We have now calculated the elastic constant C12, longitudinal speed of sound and density for 11 crystals that contain indium, using GFN1-xTB in tblite, and the results are collected in the table.

| crystal | structure | C12 (GPa) | longitudinal speed of sound (km/s) | density (g/cm³) |
|---|---|---|---|---|
| Al4In3As3P4 | R3m | 49 | 4.777 | 4.074 |
| In4BiAsP2 | R3m | 44 | 3.666 | 5.532 |
| In4P3N | P-43m | 55 | 4.548 | 4.850 |
| Ga3InO6 | R3 | 109 | 4.894 | 6.304 |
| Al2GaIn4P7 | R3m | 52 | 5.221 | 3.905 |
| In2AsP | F-43m | 52 | 4.044 | 5.114 |
| Al2GaIn3P6 | P3m1 | 47 | 5.384 | 3.766 |
| GaIn2P3 | P3m1 | 49 | 5.012 | 4.365 |
| Ga2InP3 | P3m1 | 47 | 5.356 | 4.097 |
| GaInP2 | P3m1 | 49 | 5.197 | 4.243 |
| In5P4N | R3m | 50 | 4.533 | 4.766 |

On the whole, the longitudinal speed of sound goes down as the density goes up, although some crystals may not fit the trend. Ga3InO6 and In5P4N go against this. The density of Ga3InO6 is higher (6.304 g/cm³ versus 4.766 g/cm³), but its longitudinal speed of sound, 4.894 km/s, is higher than the 4.533 km/s of In5P4N.

A further exception is GaIn2P3 compared with Al4In3As3P4. Although the density of GaIn2P3 is higher (4.365 g/cm³ versus 4.074 g/cm³), its longitudinal speed of sound is higher (5.012 km/s versus 4.777 km/s). For the 3 crystals that contain aluminium, the density comes to 3.915 g/cm³ on average, against 4.909 g/cm³ for the remaining ones. Of the crystals in the table, Ga3InO6 has the highest density, at 6.304 g/cm³, and Al2GaIn3P6 the lowest, at 3.766 g/cm³.